**Films that contain ruthenium, calculated mean nearest-neighbour distance and work function**

We ran PBEsol calculations in the unnamed code for 10 films that contain ruthenium and report their mean nearest-neighbour distance and work function in the following table.

| crystal | crystal structure | film | mean nearest-neighbour distance (Å) | work function (eV) |
|---|---|---|---|---|
| Al5Ru3Si(10-10) | – | 15 Å, Si at the surface | 2.48 | 4.73 |
| RuB2(100) | Pmmn | 10.0 Å | 1.90 | 5.09 |
| Al2Ru(10-10) | – | 15 Å, Al at the surface | 2.51 | 4.34 |
| RuP3(001) | P-1 | 10.9 Å | 2.21 | 5.13 |
| NiRuGe2(001) | P2_1 | 9.5 Å | 2.38 | 4.57 |
| RuTeSe(010) | Pmn2_1 | 12.3 Å | 2.47 | 4.68 |
| Nb8Ru(101) | – | 9 Å, Nb at the surface | 2.64 | 3.77 |
| TiNbIrRu(110) | – | 9 Å, Ir at the surface | 2.61 | 4.40 |
| NiRuSi2(100) | Pmn2_1 | 4.5 Å | 2.31 | 4.78 |
| Ga4Ru3(001) | C2/m | 9.6 Å | 2.47 | 4.33 |

At the top of the range in work function sits RuP3(001) with 5.13 eV, and at the bottom Nb8Ru(101) with 3.77 eV. In most cases, the crystal with the larger mean nearest-neighbour distance has the smaller work function. Compare Al5Ru3Si(10-10) and NiRuGe2(001): Al5Ru3Si(10-10) has a larger mean nearest-neighbour distance, 2.48 Å against 2.38 Å, and still its work function of 4.73 eV is larger than the 4.57 eV of NiRuGe2(001).